Calculated net spin moment per atom and degree of spin polarisation near the Fermi level for crystals that contain iron

For 8 crystals that contain iron, the table gives the net spin moment per atom and degree of spin polarisation near the Fermi level as calculated with LDA in FLEUR. All structures here are relaxed beforehand with r2SCAN.

<table>
<tr><th>crystal</th><th>structure</th><th>net moment per atom (μB)</th><th>degree of spin polarisation (%)</th></tr>
<tr><td>Fe7Ni2</td><td>P-31m</td><td>2.0</td><td>21.8</td></tr>
<tr><td>ThFe2H2</td><td>P6/mmm</td><td>0.5</td><td>36.9</td></tr>
<tr><td>MnFeBi2O6</td><td>R-3</td><td>0.7</td><td>99.8</td></tr>
<tr><td>Fe3As</td><td>P6_3/mmc</td><td>1.7</td><td>16.3</td></tr>
<tr><td>Fe3As</td><td>Pm-3n</td><td>1.7</td><td>34.6</td></tr>
<tr><td>FeCoNiPt</td><td>P4mm</td><td>1.4</td><td>68.7</td></tr>
<tr><td>LaAl2FeO6</td><td>P4/mmm</td><td>0.5</td><td>74.6</td></tr>
<tr><td>Fe3As</td><td>Cu3Au type</td><td>1.8</td><td>21.6</td></tr>
</table>

MnFeBi2O6 has the highest degree of spin polarisation near the Fermi level in the table, 99.8 %, and Fe3As (P6_3/mmc) has the lowest degree of spin polarisation near the Fermi level, 16.3 %. Crystals with a higher degree of spin polarisation near the Fermi level mostly have a smaller net spin moment per atom. Compare Fe7Ni2 and Fe3As (P6_3/mmc). The degree of spin polarisation near the Fermi level of Fe7Ni2 is higher, 21.8 % against 16.3 %, but its net spin moment per atom is larger: 2.0 μB against 1.7 μB. Splitting the table, we find a mean degree of spin polarisation near the Fermi level of 24.2 % among the 3 crystals that contain arsenic and 60.4 % among the remaining ones.

We cannot tell from such calculations whether every crystal here can be made. A few of them exist only on paper.